We ran PET-OMat-S calculations in UPET for 12 crystals of space group R3m and report their maximum zone-centre phonon frequency without LO shift and elastic constant C13 in the following table.

\begin{tabular}{lrr}
\hline
crystal & max. phonon at Γ, no LO shift (cm⁻¹) & C13 (GPa) \\
\hline
Ge2SnPb & 205 & 20 \\
In7As6P & 294 & 26 \\
Ga4SbAsP2 & 346 & 29 \\
Al4GaSb2As3 & 357 & 29 \\
In4BSb2P3 & 498 & 36 \\
AlInSbN & 660 & 37 \\
CrCdSe2 & 214 & 38 \\
Y2Sc2GaN5 & 609 & 81 \\
YGaN2 & 610 & 92 \\
TaVSiC & 670 & 158 \\
Ti4MoCN4 & 657 & 185 \\
ZrTiNb2N4 & 536 & 219 \\
\hline
\end{tabular}

The maximum zone-centre phonon frequency without LO shift ranges from 205 cm⁻¹ for Ge2SnPb to 670 cm⁻¹ for TaVSiC. The elastic constant C13 and the maximum zone-centre phonon frequency without LO shift broadly follow each other in this table: where one is higher, the other is mostly higher. Against the tendency, the maximum zone-centre phonon frequency without LO shift of ZrTiNb2N4 is lower than that of AlInSbN (536 cm⁻¹ against 660 cm⁻¹), even though ZrTiNb2N4 has the higher elastic constant C13 (219 GPa against 37 GPa).